# Elastic constant C11, mean nearest-neighbour distance, maximum zone-centre phonon frequency without LO shift and Poisson's ratio, crystals of three elements

Listed below are 7 crystals of three elements. Their elastic constant C11, mean nearest-neighbour distance, maximum zone-centre phonon frequency without LO shift and Poisson's ratio were calculated in VASP with PBEsol.

```json
[
  {"crystal": "BaLi2S2", "structure": "P-3m1", "C11 (GPa)": 68.4, "mean nearest-neighbour distance (Å)": 2.557, "max. phonon at Γ, no LO shift (cm⁻¹)": 396.1, "Poisson's ratio": 0.2338},
  {"crystal": "Ga4InP5", "structure": "R3m", "C11 (GPa)": 150.0, "mean nearest-neighbour distance (Å)": 2.366, "max. phonon at Γ, no LO shift (cm⁻¹)": 381.5, "Poisson's ratio": 0.2540},
  {"crystal": "LiTaSe2", "structure": "P6_3/mmc", "C11 (GPa)": 170.1, "mean nearest-neighbour distance (Å)": 2.608, "max. phonon at Γ, no LO shift (cm⁻¹)": 400.5, "Poisson's ratio": 0.2180},
  {"crystal": "BaCd2As2", "structure": "P-3m1", "C11 (GPa)": 99.2, "mean nearest-neighbour distance (Å)": 2.843, "max. phonon at Γ, no LO shift (cm⁻¹)": 165.6, "Poisson's ratio": 0.2657},
  {"crystal": "HfSiTe", "structure": "P4/nmm", "C11 (GPa)": 195.8, "mean nearest-neighbour distance (Å)": 2.744, "max. phonon at Γ, no LO shift (cm⁻¹)": 322.6, "Poisson's ratio": 0.1837},
  {"crystal": "Na2CdPb", "structure": "F-43m", "C11 (GPa)": 36.7, "mean nearest-neighbour distance (Å)": 3.183, "max. phonon at Γ, no LO shift (cm⁻¹)": 170.8, "Poisson's ratio": 0.2866},
  {"crystal": "Y3SnC", "structure": "Pm-3m", "C11 (GPa)": 195.9, "mean nearest-neighbour distance (Å)": 2.616, "max. phonon at Γ, no LO shift (cm⁻¹)": 427.1, "Poisson's ratio": 0.1960}
]
```

Na2CdPb tops the table in Poisson's ratio with 0.2866, and HfSiTe comes last with 0.1837. Mostly, a crystal with a higher elastic constant C11 has a lower Poisson's ratio. For Ga4InP5 the elastic constant C11 is higher than for BaLi2S2 (150.0 GPa, 68.4 GPa), but the Poisson's ratio is higher (0.2540, 0.2338).